## Computed net spin moments per atom for a set of crystals that contain phosphorus

Calculations with PBEsol+U, carried out in VASP, gave the net spin moments per atom of 8 crystals that contain phosphorus shown in the table. Prior to these calculations, the structures were relaxed with PBEsol. The mean atomic mass column was determined from the composition alone and did not depend on the calculations.

| crystal | structure | mean atomic mass (u) | net moment per atom (μB) |
|---|---|---|---|
| VMn2PO7 | Cm | 27.6 | 0.909 |
| Mn2P2O7 | C2/m | 25.8 | 0.909 |
| BaFe2P2Br2 | C2/m | 67.3 | 0.706 |
| BaFe2P2Cl2 | C2/m | 54.6 | 0.688 |
| Li2FeP2S6 | P312 | 29.5 | 0.364 |
| V2AsPO8 | I-4 | 28.0 | 0.333 |
| Fe2PS5 | Imma | 37.9 | 0.028 |
| Fe2PO5 | I4_1/amd | 27.8 | 0.001 |

- Within this table, the net spin moment per atom could not be predicted from the mean atomic mass.
- Although the mean atomic mass of VMn2PO7 (27.6 u) was close to that of Fe2PO5 (27.8 u), the net spin moment per atom differed markedly, at 0.909 μB against 0.001 μB.
- Grouping the crystals showed that the 5 that contain iron had an average net spin moment per atom of 0.357 μB, while the remaining ones had an average of 0.717 μB.